**Computed values for crystals of four elements: Fermi velocity and density**

The Fermi velocity and density of 7 crystals of four elements are shown below. They were computed with VASP at the MS0 level.

```
crystal  structure  mean Fermi velocity (×10⁵ m/s)  density (g/cm³)
SrZrPI         R3m                            1.61              5.0
CaZrPI         R3m                            1.67              4.6
BaZrPI         R3m                            1.71              5.4
ZrPbPI         R3m                            2.46              6.2
VWSiC         Pmm2                            3.04              9.2
WMoSiC        Pmm2                            4.01             10.4
NbWSiC        Pmm2                            4.10              9.8
```

Of the crystals in the table, NbWSiC has the highest Fermi velocity, at 4.10 ×10⁵ m/s. SrZrPI has the lowest, at 1.61 ×10⁵ m/s. The table shows a tendency. The higher the Fermi velocity, the higher the density, in most cases. CaZrPI and SrZrPI are an exception. CaZrPI has the higher Fermi velocity (1.67 ×10⁵ m/s against 1.61 ×10⁵ m/s). Yet its density is lower, at 4.6 g/cm³ against 5.0 g/cm³. Averaged over the 4 crystals that contain zirconium, the Fermi velocity is 1.86 ×10⁵ m/s. Averaged over the others, it is 3.72 ×10⁵ m/s. The series CaZrPI 1.67 ×10⁵ m/s, SrZrPI 1.61 ×10⁵ m/s, BaZrPI 1.71 ×10⁵ m/s shows no steady trend in the Fermi velocity.

Not every crystal listed here is known to be possible to make. Calculations of this kind cannot decide this, and some of the crystals exist only on paper.